# Calculated band gaps of crystals of space group P2_1/c that contain oxygen

Calculations with revPBE in GPAW were carried out for 6 crystals of space group P2_1/c that contain oxygen, and the resulting band gaps are collected below. The geometries were taken from an earlier relaxation with PBE. Mean atomic masses are given for reference and were obtained from the formulae, not from the calculations.

```
crystal  mean atomic mass (u)  band gap (eV)
SiGeO4                     27            2.7
TiGeO4                     31            1.5
ZrO2                       41            3.5
HfGeO4                     53            2.4
HfO2                       70            4.1
HfTaO4                     71            0.0
```

At the ends of the range of the band gap stand HfO2 (4.1 eV) and HfTaO4 (0.0 eV). A clear connection between the band gap and the mean atomic mass is not apparent in these data.

Measured band gaps are usually larger than those calculated with revPBE.